For 8 crystals of space group P4mm we compute the band gaps with PBEsol in Elk 10.4.9. The table gives the values. A relaxation with r2SCAN precedes these calculations and fixes the structures. The mean atomic mass does not come from the calculations. It follows from the formula. As a rule, PBEsol gives band gaps below the measured ones.

| crystal | band gap (eV) | mean atomic mass (u) |
|---|---|---|
| MgTiO3 | 2.896 | 24 |
| SrTiO3 | 1.836 | 37 |
| BaTiO3 | 1.796 | 47 |
| Pb2TeSe | 0.474 | 155 |
| TaCo3Ru3W | 0.000 | 106 |
| TiCu2W | 0.000 | 90 |
| Nb2Cr2CN | 0.000 | 53 |
| TiCu2Mo | 0.000 | 68 |

The 3 crystals that contain oxygen have a mean band gap of 2.176 eV, and the others have one of 0.095 eV. Sorting by band gap, we find that the mean atomic mass mostly falls as the band gap rises. A case that does not fit is the comparison of Pb2TeSe (band gap 0.474 eV, mean atomic mass 155 u) with Nb2Cr2CN (band gap 0.000 eV, mean atomic mass 53 u), where the larger band gap is accompanied by a higher mean atomic mass.